## Numerical results for films that contain caesium: surface energy and band gap

For 8 films that contain caesium, the surface energy and band gap were calculated with PBEsol, using VASP 6.6.1, and are listed below.

| crystal | crystal structure | film | surface energy (J/m²) | band gap (eV) |
|---|---|---|---|---|
| CsFe2SiAs(100) | I4mm | 3.7 Å | 1.0 | 0.000 |
| CsFe2As2(101) | I4/mmm | 3.6 Å | 0.9 | 0.000 |
| Cs4PF(100) | Pmn2_1 | 8.5 Å | 0.2 | 0.000 |
| Cs2NiF6(110) | Fm-3m | 12.5 Å | 0.2 | 1.407 |
| CsKMnH6(110) | F-43m | 6.0 Å | 0.1 | 2.268 |
| Cs2RbI3(110) | I4/mmm | 7.5 Å | 0.1 | 3.962 |
| CsBrF6(11-20) | R-3 | 8.0 Å | 0.1 | 3.921 |
| Cs2SnI4Br2(110) | Imm2 | 19.8 Å | 0.1 | 0.433 |

Across the table, the band gap mostly decreases as the surface energy increases. The tendency does not hold for Cs2NiF6(110) compared with Cs2SnI4Br2(110). Although the surface energy of Cs2NiF6(110) is higher, at 0.2 J/m² against 0.1 J/m², its band gap of 1.407 eV is larger than the 0.433 eV of Cs2SnI4Br2(110).